We report the maximum zone-centre phonon frequency without LO shift and lattice parameter a of 6 crystals of space group Cmm2 that contain iridium. All values were computed with MACE-MPA-0 in MACE.

| crystal | max. phonon at Γ, no LO shift (cm⁻¹) | a (Å) |
|---|---|---|
| Hf2TaIrO8 | 732.88 | 6.81 |
| Hf2VIrO8 | 705.40 | 6.72 |
| Hf2NbIrO8 | 699.59 | 6.83 |
| NbIr2RuO8 | 687.71 | 6.59 |
| Al4CoCu2Ir | 471.47 | 5.05 |
| Al7CoCu4Ir4 | 454.58 | 5.12 |

Crystals with a higher maximum zone-centre phonon frequency without LO shift tend to have a larger lattice parameter a. The trend is not strict. Compare Hf2TaIrO8 with Hf2NbIrO8. The maximum zone-centre phonon frequency without LO shift is higher for Hf2TaIrO8 (732.88 cm⁻¹ against 699.59 cm⁻¹). The lattice parameter a is smaller for Hf2TaIrO8 (6.81 Å against 6.83 Å). Such calculations leave open whether each of these crystals can be made. Some are so far known only on paper.